# Formation energy and net spin moment per atom across crystals of space group R3m that contain oxygen

Here is a table of 10 crystals of space group R3m that contain oxygen with their formation energy and net spin moment per atom, all calculated with PBE in GPAW 26.7.0.

```
crystal      formation energy (eV/atom)  net moment per atom (μB)
FeAgSeO                           -0.28                      0.92
FeRuO3                            -0.51                      0.00
Al3Fe3Te4O4                       -0.64                      0.70
RuBiO3                            -0.81                      0.17
Al3Fe3Se4O4                       -0.94                      0.66
Al3Fe3S4O4                        -1.14                      0.74
CaFe4CuO8                         -1.32                      0.37
Mn2SbAsO6                         -1.33                      0.80
MnBiO3                            -1.36                      0.80
CaZnFe4O8                         -1.45                      0.57
```

The formation energy is highest for FeAgSeO, with -0.28 eV/atom, and lowest for CaZnFe4O8, with -1.45 eV/atom. Comparing the net spin moment per atom with the formation energy across the table, no obvious trend shows up. The formation energy increases step by step along Al3Fe3S4O4 -1.14 eV/atom, Al3Fe3Se4O4 -0.94 eV/atom, Al3Fe3Te4O4 -0.64 eV/atom, where one element goes down the group.